Calculations with PBEsol in VASP 6.6.1 yielded the Fermi velocity, mean nearest-neighbour distance and band gap of 8 crystals that contain sulfur, which are listed below.

| crystal | structure | mean Fermi velocity (×10⁵ m/s) | mean nearest-neighbour distance (Å) | band gap (eV) |
|---|---|---|---|---|
| NaS | rock salt | 2.1 | 2.80 | 0.000 |
| AuS | rock salt | 10.3 | 2.59 | 0.000 |
| InS | wurtzite | 4.2 | 2.62 | 0.000 |
| GdS | rock salt | 4.6 | 2.76 | 0.000 |
| CuSbS2 | R-3m | 4.8 | 2.58 | 0.000 |
| CdHgTeS | P4/mmm | 7.1 | 2.86 | 0.000 |
| MnZnS2 | P-6m2 | 2.2 | 2.36 | 0.000 |
| Zn2SeS | P4/mmm | 4.0 | 2.57 | 0.000 |

The mean nearest-neighbour distance ranges from 2.36 Å for MnZnS2 to 2.86 Å for CdHgTeS. Within this set, the mean nearest-neighbour distance does not vary in any consistent way with the Fermi velocity. Band gaps calculated with PBEsol are usually smaller than measured ones.